Point defects in crystals that contain nickel: calculated density of states near the Fermi level and defect formation energy

For 20 point defects in crystals that contain nickel, the density of states near the Fermi level and defect formation energy were calculated with PBE. The program used was the unnamed code. The table below shows the results.

| crystal | crystal structure | defect | DOS within 0.4 eV of the Fermi level (states/eV per atom) | defect formation energy (eV) |
|---|---|---|---|---|
| FeNi4 | I4/m | Fe-on-Ni antisite, cell of 30 atoms | 1.11 | -0.1 |
| Fe3Ni2 | C2/m | Fe vacancy (next to 8 Fe and 4 Ni), cell of 29 atoms | 0.98 | 1.7 |
| TiNi | P2_1/m | B interstitial, −1.5% biaxial strain in the (010) plane, cell of 25 atoms | 0.92 | 0.0 |
| Fe2Ni2PdPt3 | Cmmm | Fe-on-Ni antisite, cell of 32 atoms | 0.91 | 0.0 |
| FeCoNiPt | P4/mmm | Pt-on-Fe antisite, cell of 32 atoms | 0.89 | 0.4 |
| Ti4CrFe2Ni | R3m | Cr-on-Ni antisite, cell of 32 atoms | 0.87 | 0.9 |
| Ti4NiPt3Si8 | Pm | Si vacancy (next to 4 Pt and 2 Ti), cell of 31 atoms | 0.62 | 1.3 |
| GaNi | CsCl type | Ga vacancy, cell of 31 atoms | 0.51 | 1.2 |
| Ni2SiGe | Pmm2 | Si vacancy, cell of 31 atoms | 0.51 | 1.8 |
| ZnFeNiO4 | Imma | O vacancy (next to 1 Fe, 2 Ni and 1 Zn), cell of 27 atoms | 0.48 | 3.1 |
| Ni3IrSi4 | Pm | Si-on-Ir antisite, cell of 32 atoms | 0.35 | 3.0 |
| NiPtIr2Si4 | Pm | Si vacancy (site 4 of 4), cell of 31 atoms | 0.31 | 3.0 |
| Ni4Si3Ge | Pm | Si-on-Ge antisite, cell of 32 atoms | 0.31 | -0.4 |
| Ni5Pt3Si8 | Pm | Si vacancy (site 1 of 8), cell of 31 atoms | 0.30 | 1.3 |
| Ni3PtSi4 | Pm | Ni vacancy (site 2 of 3), cell of 31 atoms | 0.30 | 1.8 |
| Co2NiSi6 | Immm | Si-on-Co antisite, cell of 36 atoms | 0.26 | 3.1 |
| Co3NiSi8 | I4/mmm | Ni interstitial, cell of 25 atoms | 0.24 | 0.1 |
| Ni3IrSi2Ge2 | I4mm | Ni-on-Ir antisite, cell of 32 atoms | 0.23 | 0.2 |
| CoNiSi4 | R-3m | Co-on-Ni antisite, cell of 48 atoms | 0.22 | -0.4 |
| Ni3Pd2Pt3Si4 | Pm | Pt-on-Ni antisite (4-fold site), cell of 24 atoms | 0.21 | -0.1 |

In this table, the defect formation energy and the density of states near the Fermi level show no clear relation. The 12 crystals that contain silicon have a mean density of states near the Fermi level of 0.32 states/eV per atom. The mean for the other crystals is 0.83 states/eV per atom. The defects are neutral, and their energies are for atoms exchanged with the pure elements.